Calculations with LAK in VASP 6.6.1 give the band gap and ionisation energy of 11 sheets that contain selenium. The table collects the results. The structures used here come from an earlier relaxation with rev-vdW-DF2.

```
crystal           form  band gap (eV)  ionisation energy (eV)
WSe2      single layer            1.8                     5.2
Ge4TeSe3      2 layers            0.8                     4.2
ZrSe2     single layer            0.9                     6.0
Ge2SeS        3 layers            1.3                     4.8
B2SeC         2 layers            0.9                     4.0
GeSe          4 layers            1.1                     4.7
PtSn3Se8  single layer            1.4                     6.1
PdSeO3    single layer            1.5                     5.5
SnSe          2 layers            1.3                     4.4
Sn2SeS        2 layers            1.1                     4.3
CdPSe3        2 layers            2.1                     6.1
```

The band gap and the ionisation energy tend to rise together. Where the band gap is larger, the ionisation energy is mostly higher too. SnSe is an exception. Its band gap is larger than that of ZrSe2 (1.3 eV against 0.9 eV). Yet its ionisation energy, 4.4 eV, is lower than that of ZrSe2, 6.0 eV.